Screening results: work function, mean nearest-neighbour distance and surface energy for films with (001) faces

For this screening we calculated the work function, mean nearest-neighbour distance and surface energy of 7 films with (001) faces using PW91 as implemented in SIESTA, and the results are collected in the table.

```
crystal     crystal structure    film  work function (eV)  mean nearest-neighbour distance (Å)  surface energy (J/m²)
WMo2(001)                Fmmm   6.7 Å               4.279                               2.6875                    3.0
ZrNi(001)                Cmcm  10.2 Å               3.357                               2.5873                    2.1
OsO2(001)              rutile   9.6 Å               3.923                               1.9230                    2.1
NiCu2(001)             I4/mmm   5.3 Å               4.483                               2.4855                    1.9
PtSi(001)                Pnma   6.0 Å               4.662                               2.4336                    1.5
Cr3S4(001)               C2/m  10.8 Å               5.062                               2.2904                    1.4
NiSi(001)               P2_13   6.7 Å               4.540                               2.3319                    1.0
```

The highest surface energy belongs to WMo2(001) and the lowest surface energy to NiSi(001), with 3.0 J/m² and 1.0 J/m² respectively. The work function and the surface energy pull in opposite directions. A larger work function usually means a lower surface energy. Not every crystal fits, though. WMo2(001) has a work function of 4.279 eV against 3.357 eV for ZrNi(001), but its surface energy, at 3.0 J/m², is higher than the 2.1 J/m² of ZrNi(001). Take NiCu2(001) and NiSi(001). Their work function is almost the same, 4.483 eV and 4.540 eV, but the surface energy comes out clearly different, 1.9 J/m² and 1.0 J/m².